The table covers 8 point defects in crystals that contain niobium. For each one it lists the change in volume per atom, distance to the site's neighbours and density of states near the Fermi level, as calculated in VASP 6.6.1 with LDA.

| crystal | crystal structure | defect | change in volume (%) | mean distance to neighbours (Å) | DOS within 0.4 eV of the Fermi level (states/eV per atom) |
|---|---|---|---|---|---|
| Zr2NbC2N | P-3m1 | W-doped, cell of 24 atoms | -0.898 | 2.2170 | 0.27 |
| TaNb2CN2 | C2 | O-doped, +2.4% biaxial strain in the (100) plane, cell of 24 atoms | 0.006 | 2.2663 | 0.29 |
| NbSi2C3 | P3m1 | 5.56% B | 0.501 | 2.0635 | 0.29 |
| ZrNbCN | R3m | 25% S | 6.275 | 2.4664 | 0.24 |
| Ta3Nb2 | C2/m | Pb-doped, cell of 25 atoms | 1.156 | 2.9308 | 1.06 |
| TaNbCN | R3m | Cl-doped, cell of 28 atoms | 3.159 | 2.5334 | 0.39 |
| TaNb3Co8 | P-4m2 | Ti-doped, cell of 24 atoms | -0.590 | 2.7446 | 1.42 |
| TaNbS4 | P6_3/mmc | 12.5% As | 1.926 | 2.6558 | 0.54 |

A higher density of states near the Fermi level usually goes with a larger distance to the site's neighbours in this table. This is a tendency, and it has exceptions. The tendency does not hold everywhere. Take NbSi2C3 with 5.56% B and ZrNbCN with 25% S: NbSi2C3 with 5.56% B has the higher density of states near the Fermi level, 0.29 states/eV per atom against 0.24 states/eV per atom, but its distance to the site's neighbours of 2.0635 Å is smaller than the 2.4664 Å of ZrNbCN with 25% S. It helps to group the crystals. Those that contain carbon, 5 in all, have a mean distance to the site's neighbours of 2.3093 Å, while the others come to 2.7771 Å. The distance to the site's neighbours runs from 2.0635 Å for NbSi2C3 with 5.56% B up to 2.9308 Å for Pb-doped Ta3Nb2.